Crystals of space group Imm2 and their formation energy, bulk modulus and estimated Vickers hardness

The following table gives the formation energy, bulk modulus and estimated Vickers hardness of 8 crystals of space group Imm2, as calculated with PBEsol in Quantum ESPRESSO.

```
crystal     formation energy (eV/atom)  bulk modulus (GPa)  estimated Vickers hardness (GPa)
Ga2InSb3                        -0.099                  48                                 4
SiSn                             0.148                  57                                 4
In3AsP2                         -0.203                  63                                 5
Al2GaSb2As                      -0.187                  58                                 5
Al3SbAs2                        -0.314                  65                                 5
Al3SbAsP                        -0.335                  69                                 6
Al3P2N                          -0.728                 110                                 9
GaB2N3                          -0.912                 299                                34
```

- In most cases, a higher bulk modulus was accompanied by a lower formation energy.
- An exception to this tendency was SiSn: its bulk modulus was higher than that of Ga2InSb3 (57 GPa against 48 GPa), yet its formation energy was higher (0.148 eV/atom against -0.099 eV/atom).
- The bulk modulus ranged from 48 GPa for Ga2InSb3 to 299 GPa for GaB2N3.